## Crystals that contain magnesium and their calculated mean nearest-neighbour distance, elastic constant C44, elastic constant C12 and density

Listed below are the mean nearest-neighbour distance, elastic constant C44, elastic constant C12 and density of 9 crystals that contain magnesium, as calculated using PET-OMat-S and the UPET code.

```
crystal,structure,mean nearest-neighbour distance (Å),C44 (GPa),C12 (GPa),density (g/cm³)
Mg5Co9As7,P-6,2.407,47.45,107,6.577
Mg3Zn2O5,R-3m,2.134,65.41,92,4.772
MgGeN2,I-42d,1.942,132.03,86,4.293
MgMn6Ga3As3,P-6m2,2.554,55.47,82,7.016
MgRhGe3,I4mm,2.585,14.23,81,6.119
MgAuSn,half-Heusler,2.823,12.17,57,8.146
MgCd2HgS4,I-42m,2.511,25.77,46,4.700
Mg6Cd2Se3S5,P3m1,2.508,15.62,41,3.160
MgHgS2,P-4m2,2.502,25.70,31,4.816
```

The highest elastic constant C44 in the table is that of MgGeN2, at 132.03 GPa, whereas MgAuSn, at 12.17 GPa, has the lowest. The mean nearest-neighbour distance tends to be smaller where the elastic constant C44 is higher, although the trend is not strict. An exception is MgMn6Ga3As3: its elastic constant C44 (55.47 GPa) is higher than that of MgHgS2 (25.70 GPa), yet its mean nearest-neighbour distance (2.554 Å) is larger than that of MgHgS2 (2.502 Å).